**Crystals of space group Cm: volume per atom, density and formation energy**

We ran MACE-MPA-0 in MACE 0.3.16 on 18 crystals of space group Cm. What came out is the volume per atom, density and formation energy you see in the table. The mean atomic mass isn't a calculated result. It follows straight from the formula.

| crystal | mean atomic mass (u) | volume per atom (Å³) | density (g/cm³) | formation energy (eV/atom) |
|---|---|---|---|---|
| MgZn4O5 | 36.6 | 12.37 | 4.910 | -1.81 |
| AlGaCd3SnO8 | 48.6 | 13.03 | 6.197 | -1.77 |
| Mg2ZnCd2CuO6 | 41.5 | 13.60 | 5.070 | -1.62 |
| Ti2TaN3 | 53.1 | 10.17 | 8.671 | -1.34 |
| Zr5Se3S | 80.6 | 21.95 | 6.095 | -1.19 |
| Y2Al3GaN6 | 34.4 | 13.11 | 4.356 | -1.19 |
| Na2LiC3N3O3 | 14.9 | 14.27 | 1.736 | -1.09 |
| ZnCuO2 | 40.2 | 12.09 | 5.524 | -1.02 |
| ZrNb2MoN4 | 53.6 | 11.14 | 7.997 | -0.91 |
| AlGa5N6 | 38.3 | 11.52 | 5.520 | -0.69 |
| MgMnTeSe | 71.5 | 23.23 | 5.107 | -0.62 |
| VCrCN | 32.2 | 8.59 | 6.231 | -0.49 |
| Ga3InP4 | 56.0 | 22.38 | 4.153 | -0.35 |
| GaIn3P4 | 67.3 | 25.23 | 4.427 | -0.26 |
| CuAgGeSe3 | 80.2 | 24.28 | 5.483 | -0.23 |
| Al2GaIn3Sb4As2 | 92.1 | 30.68 | 4.984 | -0.19 |
| Cu2GeTe3 | 97.1 | 27.96 | 5.766 | -0.09 |
| NiAuPdPt | 139.3 | 15.17 | 15.250 | 0.05 |

Now compare the volume per atom with the mean atomic mass. A larger volume per atom mostly comes with a higher mean atomic mass. Here's an exception. The volume per atom of Na2LiC3N3O3, 14.27 Å³, is larger than the 10.17 Å³ of Ti2TaN3. Even so, the mean atomic mass of Na2LiC3N3O3 is lower: 14.9 u, where Ti2TaN3 has 53.1 u. For the volume per atom, the two ends are Al2GaIn3Sb4As2 at 30.68 Å³ and VCrCN at 8.59 Å³. Now group them. Crystals that contain indium: 3 of them, mean volume per atom 26.10 Å³. All the others: mean volume per atom 15.50 Å³.